The table lists distance to the site's neighbours and change in volume per atom for 15 aluminium-doped crystals. All values were calculated with PBEsol in the unnamed plane-wave code.

\begin{tabular}{lrrrr}
\hline
crystal & crystal structure & defect & mean distance to neighbours (Å) & change in volume (\%) \\
\hline
AuSn & Cmcm & Al-doped, −1.5\% biaxial strain in the (11-20) plane, cell of 32 atoms & 2.682 & -1.052 \\
HfB2 & P6/mmm & Al-doped, cell of 54 atoms & 1.993 & 2.093 \\
ZrHfTi2Se8 & Pmm2 & Al-doped, cell of 24 atoms & 2.561 & -0.801 \\
Hf5Ge3 & P6\_3/mcm & Al-doped, cell of 32 atoms & 2.901 & 0.417 \\
SrCaZn4P4 & C2/m & Al-doped, cell of 30 atoms & 2.390 & 0.375 \\
GaIn & CsCl type & Al-doped, cell of 32 atoms & 3.041 & -0.140 \\
CuPN2 & I-42d & Al-doped, cell of 32 atoms & 1.846 & 1.854 \\
Si3Ge3Sn2C2 & R3m & Al-doped, cell of 30 atoms & 1.959 & -2.416 \\
ZrHf4Ti2IrSi8 & Pm & Al-doped, cell of 32 atoms & 2.666 & 0.579 \\
Pd9Sn2Bi & P4/mmm & Al-doped, cell of 24 atoms & 2.765 & -1.494 \\
GaFeCo2 & Heusler & Al-doped, cell of 32 atoms & 2.436 & -0.059 \\
PbO2 & Pbcn & Al-doped, cell of 24 atoms & 1.945 & -4.147 \\
HfTiSi2 & Pmn2\_1 & Al-doped, cell of 32 atoms & 2.663 & 0.756 \\
Ge7Pb & P3m1 & Al-doped, cell of 32 atoms & 2.470 & -0.037 \\
MnB2 & P6/mmm & Al-doped, cell of 24 atoms & 1.993 & 5.100 \\
\hline
\end{tabular}

The largest change in volume per atom belongs to Al-doped MnB2 (5.100 %). The smallest change in volume per atom belongs to Al-doped PbO2 (-4.147 %). Knowing the distance to the site's neighbours of a crystal here does not help predict its change in volume per atom. The 3 crystals that contain tin have a mean change in volume per atom of -1.654 %. The others average 0.499 %.